**Calculated mean nearest-neighbour distance and density of states near the Fermi level for films with (110) faces**

Here we look at 9 films with (110) faces. Their mean nearest-neighbour distance and density of states near the Fermi level were calculated with LDA in SIESTA and are given in the table.

| crystal | crystal structure | film | mean nearest-neighbour distance (Å) | DOS within 0.2 eV of the Fermi level (states/eV per atom) |
|---|---|---|---|---|
| FeNi(110) | – | 9 Å, Fe at the surface | 2.39 | 0.96 |
| NbO(110) | Pm-3m | 4.0 Å | 1.98 | 0.80 |
| FeCoSi4(110) | – | 8 Å, Co at the surface | 2.27 | 0.76 |
| Mg3Ni2O5(110) | – | 7 Å, Ni at the surface | 2.00 | 0.68 |
| Zn2GaInNi4(110) | – | 8 Å, In at the surface | 2.41 | 0.52 |
| Mg2Al5Ni7(110) | – | 14 Å, Mg at the surface | 2.42 | 0.45 |
| ZnCdPt2(110) | P4/mmm | 4.1 Å | 2.66 | 0.34 |
| Al2PtRh(110) | P4/mmm | 6.6 Å | 2.54 | 0.31 |
| Cu(110) | fcc | 18.9 Å | 2.46 | 0.27 |

FeNi(110) has the highest density of states near the Fermi level here, 0.96 states/eV per atom, while Cu(110) has the lowest density of states near the Fermi level, 0.27 states/eV per atom. As a rule of thumb for this table, the mean nearest-neighbour distance is smaller in crystals whose density of states near the Fermi level is higher. Not every pair fits. FeNi(110) has a density of states near the Fermi level of 0.96 states/eV per atom and Mg3Ni2O5(110) one of 0.68 states/eV per atom, so the density of states near the Fermi level of FeNi(110) is higher, but the mean nearest-neighbour distance of FeNi(110) is larger: 2.39 Å, compared with 2.00 Å for Mg3Ni2O5(110).